We calculated the defect formation energy, outward shift of the neighbours and maximum shift of a host atom of 14 magnesium vacancies with PET-OMAD-S in UPET. The results are collected in the table.

```
crystal	crystal structure	defect	defect formation energy (eV)	mean outward shift of neighbours (Å)	max. shift of a host atom (Å)
Mg5In	P-62m	Mg vacancy (next to 3 In and 9 Mg), cell of 35 atoms	0.477	-0.04	0.119
MgW	Cmmm	Mg vacancy, −1.5% biaxial strain in the (001) plane, cell of 35 atoms	0.663	-0.09	0.424
MgAu	CsCl type	Mg vacancy, cell of 31 atoms	0.802	-0.04	0.038
Li2Mg3Au	P-3m1	Mg vacancy (8-fold site), cell of 35 atoms	0.975	-0.41	0.549
SrCa3Mg8	P3m1	Mg vacancy (site 4 of 4), cell of 35 atoms	0.984	-0.01	0.063
LiMg2Pt	Heusler	Mg vacancy, cell of 31 atoms	1.223	-0.43	0.921
Mg3Cu5	C222	Mg vacancy (next to 10 Cu and 2 Mg), cell of 31 atoms	1.228	-0.10	0.626
MgTi2O4	spinel	Mg vacancy, cell of 27 atoms	1.643	0.10	0.102
Mg3CdCu8	P-4m2	Mg vacancy (next to 12 Cu and 4 Mg), cell of 23 atoms	1.754	-0.02	0.232
MgAlB4	Immm	Mg vacancy, cell of 23 atoms	1.864	-0.02	0.055
Mg4P2Se	P4/mmm	Mg vacancy (next to 2 P and 2 Se), cell of 27 atoms	1.925	0.10	0.126
MgIn3Pt2	R3m	Mg vacancy, cell of 23 atoms	2.251	0.06	0.091
MgSe3N	–	Mg vacancy, sheet, cell of 29 atoms	2.734	-0.09	0.238
MgZnTe2	P3m1	Mg vacancy, cell of 35 atoms	3.098	-0.29	0.328
```

In this set, the Mg vacancy in Mg5In has the lowest defect formation energy, 0.477 eV, and the Mg vacancy in MgZnTe2 the highest, 3.098 eV. A plot of the defect formation energy against the outward shift of the neighbours would show no clear trend for this set.